The table lists 10 crystals that contain nickel together with their net spin moments per atom, calculated with r2SCAN in VASP. All calculations use structures relaxed beforehand with PBE+U. The column of mean atomic masses does not derive from the calculations. It follows from the composition given by the formula.

```
crystal	structure	net moment per atom (μB)	mean atomic mass (u)
LiLaNi2F8	I422	0.333	34.60
Cs3MgNi2F9	P6_3/mmc	0.267	47.43
CsK2NiF5	P4/mbm	0.222	40.53
SrTa2Ni2O9	Cmc2_1	0.209	50.78
SrInNiF7	C2/c	0.200	39.41
Rb3CdNi2F9	P4/mmm	0.000	43.81
Sr4Ni6TeO16	Fmm2	0.000	40.23
Ta2Ni4O9	P-3c1	0.000	49.38
KNi3F10	I-42m	0.000	28.94
Sr2LaNiO5	Cmc2_1	0.000	50.32
```

- The mean atomic mass hardly distinguishes CsK2NiF5 from Sr4Ni6TeO16 (40.53 u against 40.23 u). The net spin moment per atom, however, is 0.222 μB for CsK2NiF5 and 0.000 μB for Sr4Ni6TeO16.
- Within this table, the mean atomic mass and the net spin moment per atom show no clear relation.
- The mean net spin moment per atom is 0.052 μB over the 4 crystals that contain oxygen and 0.170 μB over the remaining ones.

The calculations do not show which of these crystals can actually be prepared. Some have been described only theoretically.